## Notes on lattice parameter a and density in crystals of space group R3 that contain platinum

Below are 13 crystals of space group R3 that contain platinum with their lattice parameter a and density. All values were calculated in VASP at the PBEsol level.

| crystal | a (Å) | density (g/cm³) |
|---|---|---|
| Ti2Al9NiPt3 | 7.39 | 6.7 |
| TiAl9Ni2Pt3 | 7.30 | 7.0 |
| Ni3PtSi4 | 6.49 | 8.3 |
| Ni3PtGe4 | 6.91 | 10.1 |
| Pt4As7N | 8.28 | 10.8 |
| Al4CuPt3 | 6.84 | 11.1 |
| Al4CoPt3 | 6.81 | 11.3 |
| NiPt3Si4 | 6.93 | 11.3 |
| FePt3Si4 | 6.81 | 11.7 |
| Ta3Nb3AlPt | 7.26 | 12.8 |
| Pt4Pb7Sb | 9.30 | 13.0 |
| Pt4Bi7Sb | 9.39 | 13.1 |
| Fe3PdPt3 | 7.08 | 14.9 |

Plotted against the density, the lattice parameter a would show no clear pattern for these entries. Averaged over the 5 crystals that contain nickel, the density is 8.7 g/cm³. The remaining crystals average 12.3 g/cm³. Ta3Nb3AlPt and Pt4Pb7Sb have nearly the same density (12.8 g/cm³ and 13.0 g/cm³) but clearly different lattice parameters a (7.26 Å and 9.30 Å).

Whether every crystal here can be made is not something these calculations show. Some are purely on paper.